Crystals that contain tin: bulk modulus and longitudinal speed of sound

For 15 crystals that contain tin, bulk modulus and longitudinal speed of sound were computed at the AM05 level with SIESTA 5.4.2, as listed below.

| crystal | bulk modulus (GPa) | longitudinal speed of sound (km/s) |
|---|---|---|
| Ba6GeSnO2 (Fm-3m) | 41 | 3.7 |
| Ba3SnO (Pm-3m) | 41 | 3.7 |
| MgSn2Bi2 (R-3m) | 43 | 3.0 |
| LiAlSn (half-Heusler) | 46 | 4.9 |
| Sn5Te4S (I4/mmm) | 49 | 3.8 |
| SnClF (P4/nmm) | 54 | 4.1 |
| TiSnO3 (P4mm) | 70 | 4.7 |
| Mg2SiSnO6 (Cm) | 82 | 5.8 |
| MgSnN2 (R3m) | 113 | 6.1 |
| CaSnO3 (R-3) | 123 | 6.3 |
| BaSnO3 (cubic perovskite) | 131 | 6.1 |
| Ba2ZrSnO6 (P4/mmm) | 146 | 6.4 |
| SrSnO3 (cubic perovskite) | 149 | 6.8 |
| HfRu2Sn (Heusler) | 219 | 5.5 |
| FeRu2Sn (Heusler) | 222 | 5.7 |

Where the longitudinal speed of sound is higher, the bulk modulus is usually higher too. CaSnO3 and HfRu2Sn go against this: CaSnO3 has the higher longitudinal speed of sound (6.3 km/s against 5.5 km/s), yet its bulk modulus is lower, 123 GPa against 219 GPa. Mg2SiSnO6: longitudinal speed of sound 5.8 km/s, bulk modulus 82 GPa. FeRu2Sn: longitudinal speed of sound 5.7 km/s, bulk modulus 222 GPa. Close in longitudinal speed of sound, far apart in bulk modulus.